In the table below, 11 crystals of three elements are listed together with their minimum optical phonon frequency and density of states near the Fermi level, which were calculated with HISS using the unnamed code.

```
crystal,structure,min. optical phonon at Γ (cm⁻¹),DOS within 0.2 eV of the Fermi level (states/eV per atom)
CoPtO2,R-3m,174.8,0.1
LiCo2Ge,Heusler,277.9,0.2
Nb2PtSi2,Immm,112.3,0.3
NiAgO2,R-3m,-1451.7,0.3
TiAlPt2,P4/mmm,82.9,0.3
PdSnBr6,R-3,-908.8,0.4
Y3Zn2Pd,P4/mmm,72.5,0.5
Ti3SbO2,P-3m1,37.1,0.5
Y3AlO,Pm-3m,158.5,0.5
Y3InO,Pm-3m,115.9,0.5
Y3ScO,Pm-3m,146.3,1.1
```

The minimum optical phonon frequency ranges from −1451.7 cm⁻¹ for NiAgO2 to 277.9 cm⁻¹ for LiCo2Ge. The values of the minimum optical phonon frequency and of the density of states near the Fermi level show no evident relation to each other in this table. The phonon frequencies are tabulated with imaginary values written as negative numbers. Any such value indicates that the structure is not stable in its present form.